For 6 single layers, the band gap, mean nearest-neighbour distance and effective hole mass were calculated in GPAW 26.7.0 with r2SCAN. The results are tabulated here.

```
crystal     band gap (eV)  mean nearest-neighbour distance (Å)  hole mass (mₑ)
ZrHfSn2S8             1.7                               2.5419            0.38
W3MoSe6S2             1.6                               2.4696            0.46
CdSnTe2               1.3                               2.8231            0.78
ZnSnTe2               1.2                               2.7130            0.20
Pt4Te4Se3S            1.1                               2.5559            0.93
ScGeBiTe4             1.0                               2.9576            0.42
```

Where the mean nearest-neighbour distance is larger, the band gap is usually smaller. Compare CdSnTe2 and Pt4Te4Se3S: mean nearest-neighbour distance 2.8231 Å against 2.5559 Å, band gap 1.3 eV against 1.1 eV. Despite the larger mean nearest-neighbour distance, CdSnTe2 has the larger band gap. For ZrHfSn2S8 the band gap is 1.7 eV, the largest band gap listed. For ScGeBiTe4 it is 1.0 eV, the smallest band gap listed. Mean band gap: 1.5 eV for the 3 crystals that contain sulfur, 1.2 eV for the rest.